Below are the band gap and formation energy of 15 crystals of space group Aem2. These were computed, not measured. We used PBEsol as run in GPAW.

| crystal | band gap (eV) | formation energy (eV/atom) |
|---|---|---|
| LaMgScO4 | 3.45 | -3.1375 |
| CdAg2SnSe4 | 0.00 | -0.2281 |
| GaIn3Sb3As | 0.00 | -0.1127 |
| TiZnCu2Te4 | 0.00 | -0.2049 |
| ZnBeGeSnP4 | 0.44 | -0.1803 |
| In2CdSe4 | 0.65 | -0.5300 |
| ZnGa2Se4 | 1.20 | -0.6095 |
| ZnCu2SiTe4 | 0.00 | -0.0911 |
| CaZnSnSe4 | 1.12 | -0.8047 |
| Al4SbAs2P | 0.94 | -0.3624 |
| LaLuMgO4 | 3.97 | -3.1763 |
| MgAg2SiTe4 | 0.00 | -0.1560 |
| Cd2GeSnAs4 | 0.00 | -0.0384 |
| ZnCdSiTe4 | 1.37 | -0.2148 |
| MgIn2SnAs4 | 0.00 | -0.2270 |

The mean band gap was 1.85 eV for the 4 crystals that contain magnesium. It was 0.52 eV for all other crystals. We saw a tendency in the table. Where the band gap was larger, the formation energy was mostly lower.

ZnBeGeSnP4 went against this. Its band gap was larger than that of CdAg2SnSe4 (0.44 eV against 0.00 eV). Yet its formation energy was higher: -0.1803 eV/atom against -0.2281 eV/atom. Another case went against the trend. We compared ZnCdSiTe4 with In2CdSe4. The band gap was larger for ZnCdSiTe4 (1.37 eV against 0.65 eV). The formation energy of ZnCdSiTe4 was higher than that of In2CdSe4, though (-0.2148 eV/atom against -0.5300 eV/atom).

Whether each crystal can be made was not settled by these calculations. Some are paper crystals only.